## The lattice parameter a and shear modulus of crystals of the CsCl type

Each of the 9 crystals of the CsCl type in the table has its lattice parameter a and shear modulus from a calculation with PBE, run in GPAW 26.7.0.

| crystal | a (Å) | shear modulus (GPa) |
|---|---|---|
| ZnCu | 2.9667 | 32.6 |
| MnZn | 2.9897 | 33.5 |
| AlRu | 3.0076 | 105.4 |
| ReMo | 3.1326 | 124.3 |
| HfCo | 3.1721 | 67.5 |
| AuPt | 3.2337 | 29.8 |
| LiIn | 3.3899 | 19.1 |
| NaPb | 3.8495 | 8.4 |
| CaY | 4.1532 | 12.6 |

The lattice parameter a and the shear modulus tend to move in opposite directions: a larger lattice parameter a usually comes with a lower shear modulus. The tendency does not hold for ReMo and ZnCu. The lattice parameter a of ReMo is larger (3.1326 Å against 2.9667 Å), but its shear modulus is higher (124.3 GPa against 32.6 GPa).

With almost equal lattice parameters a (2.9667 Å and 3.0076 Å), ZnCu and AlRu still differ clearly in shear modulus, at 32.6 GPa and 105.4 GPa. The lattice parameter a ranges from 2.9667 Å for ZnCu to 4.1532 Å for CaY.